The table below lists maximum zone-centre phonon frequency without LO shift, minimum optical phonon frequency and mean nearest-neighbour distance for 15 crystals of space group P3m1, all calculated with PET-OMat-S in UPET 0.3.1.

\begin{tabular}{lrrr}
\hline
crystal & max. phonon at Γ, no LO shift (cm⁻¹) & min. optical phonon at Γ (cm⁻¹) & mean nearest-neighbour distance (Å) \\
\hline
BaAlSiH & 1257.60 & 141.4 & 2.1578 \\
Si2GeC & 677.58 & 133.7 & 2.0719 \\
TiMoSiC3 & 750.48 & 86.3 & 1.9587 \\
Si4PbC5 & 900.44 & 71.0 & 1.9172 \\
CuAgCl2 & 244.88 & 21.8 & 2.3813 \\
Y3Al2GaN6 & 762.57 & 21.5 & 2.0248 \\
Ti3V5C4 & 676.68 & 21.3 & 2.1798 \\
ZnCd2Hg3Te6 & 168.10 & 16.8 & 2.8260 \\
ZrSi2Ge3 & 359.64 & -25.8 & 2.4588 \\
TaRuW & 186.98 & -30.5 & 2.7416 \\
VSi4SnC4 & 864.63 & -43.4 & 1.9634 \\
AuGe2SbTe5 & 164.93 & -52.6 & 2.9481 \\
K2CuBr2Cl & 184.84 & -56.3 & 2.9562 \\
Fe2NiAg & 276.86 & -77.9 & 2.5502 \\
AlIn7Sb5N3 & 714.17 & -208.3 & 2.4606 \\
\hline
\end{tabular}

The highest minimum optical phonon frequency in the table belongs to BaAlSiH at 141.4 cm⁻¹, and the lowest to AlIn7Sb5N3 at -208.3 cm⁻¹. By and large, the minimum optical phonon frequency is lower for crystals whose mean nearest-neighbour distance is larger. An exception shows up with CuAgCl2, whose mean nearest-neighbour distance of 2.3813 Å is larger than that of VSi4SnC4 (1.9634 Å). Its minimum optical phonon frequency, 21.8 cm⁻¹, is nonetheless higher than the -43.4 cm⁻¹ of VSi4SnC4. Splitting the table, the 6 crystals that contain silicon average 60.5 cm⁻¹ in minimum optical phonon frequency, and the others -38.2 cm⁻¹. One thing to check in the table is the sign of the phonon frequencies. A negative frequency here is really an imaginary one, which indicates that the structure is not stable in this form. Whether every crystal here can be made is not something these calculations show. Some are known only on paper.